**Table of volume per atom and Young's modulus for crystals of four elements**

This table holds calculated values for 20 crystals of four elements. It gives their volume per atom and Young's modulus. PET-OMat-S in UPET was used.

```
crystal      structure  volume per atom (Å³)  Young's modulus (GPa)
CsRbNi2Cl6       P-6m2                  26.8                     16
LiMgAgTe2         C2/m                  29.5                     30
MgIn2Se2S2          C2                  28.0                     36
ZnCdHgTe3           Cc                  34.1                     41
NiAgPdSn          Amm2                  16.2                     64
V2MnCdO7            C2                  14.2                     69
Al3CuAs2Se2      P-4m2                  22.8                     87
NiCu2PtSi4          Pm                  13.8                    123
Al5In3P4N4          Cm                  16.9                    135
TiNb5Co8Ag2       P2/m                  14.1                    141
CoNiMoSi6         Imm2                  14.0                    145
Ag2WSnO6           R-3                  12.5                    183
Zr3HfSi3Ge          Pm                  17.9                    203
Ni3PdRu4Si4         Pm                  12.6                    210
AlGaBN3           P3m1                   9.5                    227
Al6Co2NiRu3       Cmmm                  12.7                    249
NbCrAlC          P-6m2                  13.1                    252
SiGe4PbN8         C2/m                  10.9                    317
Ta2Nb2WC5         Imm2                  11.2                    425
HfVWC3           P-3m1                  10.6                    442
```

The largest value of the Young's modulus is 442 GPa, for HfVWC3. The smallest is 16 GPa, for CsRbNi2Cl6. Crystals with a larger volume per atom mostly have a lower Young's modulus. One exception is Zr3HfSi3Ge. It has a larger volume per atom than NiCu2PtSi4 (17.9 Å³ against 13.8 Å³), but a higher Young's modulus (203 GPa against 123 GPa). The 3 crystals that contain carbon have a mean Young's modulus of 373 GPa. The others have a mean of 134 GPa. These calculations do not show whether all of these crystals can be made. Some exist only on paper.